### Table of minimum direct gaps for crystals of space group P-6m2

The table lists the minimum direct gaps of 6 crystals of space group P-6m2, which we calculate with GLLB-SC in GPAW. The crystal structures come from an earlier relaxation with rev-vdW-DF2. The formula alone gives the mean atomic mass, so this column is not a calculated result.

| crystal | mean atomic mass (u) | minimum direct gap (eV) |
|---|---|---|
| GeSiC2 | 31.18 | 3.396 |
| In2PCl | 74.02 | 1.831 |
| Ga2PCl | 51.47 | 2.067 |
| SiC | 20.05 | 3.629 |
| Al2PCl | 30.10 | 1.823 |
| MoTeSe | 100.84 | 0.729 |

The minimum direct gap tends to fall as the mean atomic mass rises: where the mean atomic mass is higher, the minimum direct gap is mostly smaller. Ga2PCl and Al2PCl go against this tendency. The mean atomic mass of Ga2PCl is higher (51.47 u against 30.10 u), yet its minimum direct gap is larger (2.067 eV against 1.823 eV).

The minimum direct gap is largest for SiC, at 3.629 eV, and smallest for MoTeSe, at 0.729 eV. The series Al2PCl 1.823 eV, Ga2PCl 2.067 eV, In2PCl 1.831 eV replaces one element by the next one down the group, and the minimum direct gap does not move steadily in one direction.